# Computed density and volume per atom for crystals of space group Amm2

Table 1 lists the density and volume per atom of 13 crystals of space group Amm2. I calculated all values with r2SCAN in VASP.

```
crystal        density (g/cm³)  volume per atom (Å³)
SrTi2PbO6                  6.6                  12.3
TiTaNbN3                   9.6                  10.5
Ti3VSi8                    4.2                  13.8
B4AsP3                     3.6                  12.1
Al2GaInN4                  5.1                  11.9
Zr3CoPd2Ge3                8.5                  16.6
Y4ZrHfO10                  5.2                  15.5
CdCu4HgSn2Te8              6.3                  30.3
La2Al4Ag3Pd3               7.4                  19.3
NaLaZr2O6                  5.2                  14.1
Li6SbPTe8                  4.3                  29.5
GaCuS2                     4.4                  18.8
HfTiAl4O10                 4.9                  10.6
```

The volume per atom ranges from 10.5 Å³ for TiTaNbN3 to 30.3 Å³ for CdCu4HgSn2Te8. The volumes per atom and densities in the table do not vary together in any evident manner.

Dividing the mean atomic mass in u by the volume per atom in Å³ gives the density in u/Å³, and a factor of 1.6605 converts this to g/cm³. The mean volume per atom is 11.8 Å³ among the 4 crystals that contain titanium and 18.7 Å³ among those that do not.